Table of electron affinity, band gap and ionisation energy for films that contain bromine

Calculations with r2SCAN in VASP were carried out for 12 films that contain bromine, and the resulting electron affinity, band gap and ionisation energy are tabulated below. Relaxation of the crystal structures had been carried out with PBEsol in advance.

```
crystal          crystal structure                     film  electron affinity (eV)  band gap (eV)  ionisation energy (eV)
LiCrPBr(11-20)                P3m1                    7.0 Å                    4.48          0.395                    4.88
Cs2SnBrCl5(100)               I4mm                   11.1 Å                    4.46          2.873                    7.33
Sc2BiBrO4(101)              P4/mmm                    3.6 Å                    3.27          2.666                    5.94
RbTiPBr2(11-20)              P-6m2                    6.3 Å                    3.19          1.555                    4.74
CsPbBr3(010)                  Pnma                    9.1 Å                    2.52          3.629                    6.15
CaBrCl(111)                      –   8 Å, Br at the surface                    2.25          5.514                    7.77
Rb2CaH3Br(001)                   –  15 Å, Br at the surface                    2.05          4.093                    6.14
NaBr(001)                rock salt                    5.9 Å                    1.61          5.221                    6.83
Na5Br2Cl3(100)                C2/m                    9.1 Å                    1.50          5.195                    6.70
Li4BrCl3(010)                 C2/m                    7.3 Å                    1.26          5.654                    6.91
LiBr(001)                        –  14 Å, Li at the surface                    1.06          5.844                    6.90
CsBr(001)                rock salt                    7.2 Å                    0.85          5.054                    5.91
```

The band gap ranges from 0.395 eV for LiCrPBr(11-20) to 5.844 eV for LiBr(001). Crystals with a larger band gap tend to have a smaller electron affinity. An exception is CaBrCl(111): its band gap is larger than that of CsBr(001) (5.514 eV against 5.054 eV), yet its electron affinity is larger (2.25 eV against 0.85 eV).